The table below gives calculated values of the ionisation energy and electron affinity for 16 films with (001) faces. All calculations used r2SCAN+rVV10 as implemented in VASP. Structural relaxation had been carried out beforehand with PBE.

```json
[
  {"crystal": "MgTi2O5(001)", "crystal structure": "Cmcm", "film": "15.2 Å", "ionisation energy (eV)": 6.44, "electron affinity (eV)": 3.82},
  {"crystal": "MgS(001)", "crystal structure": "rock salt", "film": "15.7 Å", "ionisation energy (eV)": 5.79, "electron affinity (eV)": 2.39},
  {"crystal": "MgO(001)", "crystal structure": "rock salt", "film": "8.5 Å", "ionisation energy (eV)": 5.54, "electron affinity (eV)": 1.43},
  {"crystal": "GeO2(001)", "crystal structure": "P4_12_12", "film": "11.0 Å", "ionisation energy (eV)": 8.46, "electron affinity (eV)": 6.16},
  {"crystal": "SnO2(001)", "crystal structure": "rutile", "film": "4.9 Å", "ionisation energy (eV)": 6.55, "electron affinity (eV)": 5.75},
  {"crystal": "LuN(001)", "crystal structure": "rock salt", "film": "11.9 Å", "ionisation energy (eV)": 3.56, "electron affinity (eV)": 2.96},
  {"crystal": "KSbS2(001)", "crystal structure": "C2/c", "film": "8.9 Å", "ionisation energy (eV)": 4.85, "electron affinity (eV)": 3.20},
  {"crystal": "ZrTiO4(001)", "crystal structure": "P2_1", "film": "15.4 Å", "ionisation energy (eV)": 4.41, "electron affinity (eV)": 1.43},
  {"crystal": "Sr2ZrHfO6(001)", "crystal structure": "P2_1/c", "film": "11.7 Å", "ionisation energy (eV)": 6.04, "electron affinity (eV)": 1.91},
  {"crystal": "PbTe(001)", "crystal structure": "rock salt", "film": "19.7 Å", "ionisation energy (eV)": 4.87, "electron affinity (eV)": 3.56},
  {"crystal": "PdSbS(001)", "crystal structure": "P2_13", "film": "12.5 Å", "ionisation energy (eV)": 5.01, "electron affinity (eV)": 4.94},
  {"crystal": "SiO2(001)", "crystal structure": "–", "film": "7 Å, O at the surface", "ionisation energy (eV)": 8.42, "electron affinity (eV)": 4.36},
  {"crystal": "Si2SeO3(001)", "crystal structure": "–", "film": "7 Å, Se at the surface", "ionisation energy (eV)": 6.75, "electron affinity (eV)": 3.95},
  {"crystal": "TiGe2O6(001)", "crystal structure": "C2", "film": "17.6 Å", "ionisation energy (eV)": 8.53, "electron affinity (eV)": 4.07},
  {"crystal": "YInN2(001)", "crystal structure": "I4_1/amd", "film": "9.4 Å", "ionisation energy (eV)": 3.93, "electron affinity (eV)": 3.81},
  {"crystal": "Ba2SnO4(001)", "crystal structure": "I4/mmm", "film": "20.2 Å", "ionisation energy (eV)": 3.89, "electron affinity (eV)": 1.11}
]
```

With few exceptions, the electron affinity is larger where the ionisation energy is higher. For MgO(001) and YInN2(001), the trend does not hold: the ionisation energy is 5.54 eV for MgO(001) and 3.93 eV for YInN2(001), whereas the electron affinity is 1.43 eV and 3.81 eV, respectively, so the electron affinity of MgO(001) is smaller. GeO2(001) shows the largest electron affinity in the set, 6.16 eV, and Ba2SnO4(001) the smallest, 1.11 eV.